## Calculated values for crystals of space group R-3: mean nearest-neighbour distance and density

For 16 crystals of space group R-3, the mean nearest-neighbour distance and density were computed with UPET 0.3.1 using PET-OMat-S. The values are collected in the table below. As for the mean atomic mass, it follows from the formula alone and is not a product of the calculations.

```
crystal,mean nearest-neighbour distance (Å),density (g/cm³),mean atomic mass (u)
MgCdC2O6,1.486,3.96,25.67
Al2O3,1.865,3.67,20.39
Li2IrReO6,1.932,7.96,48.83
Li8WO6,1.934,4.17,22.36
MnGeO3,1.949,5.33,35.11
Cu2PtWO6,1.966,9.11,60.20
La2TeO6,2.042,6.10,55.71
Ba2TaBiO6,2.198,7.78,76.06
Zr3Hf3C2N2,2.267,9.75,86.12
Cr2S3,2.389,3.90,40.03
LiNbS3,2.392,3.25,39.21
Al2S3,2.400,2.77,30.03
Ba2TaAsS6,2.604,4.95,72.29
Cu5AgSn6,2.642,7.76,94.82
Y3Au4,2.922,11.02,150.66
La3Rh2,2.930,7.71,124.51
```

Broadly speaking, mean nearest-neighbour distance and mean atomic mass move together: the crystals whose mean nearest-neighbour distance is larger mostly show a higher mean atomic mass. A comparison of Al2S3 with Cu2PtWO6 runs the other way. With 2.400 Å against 1.966 Å, the mean nearest-neighbour distance of Al2S3 is larger, while its mean atomic mass, 30.03 u against 60.20 u, is lower.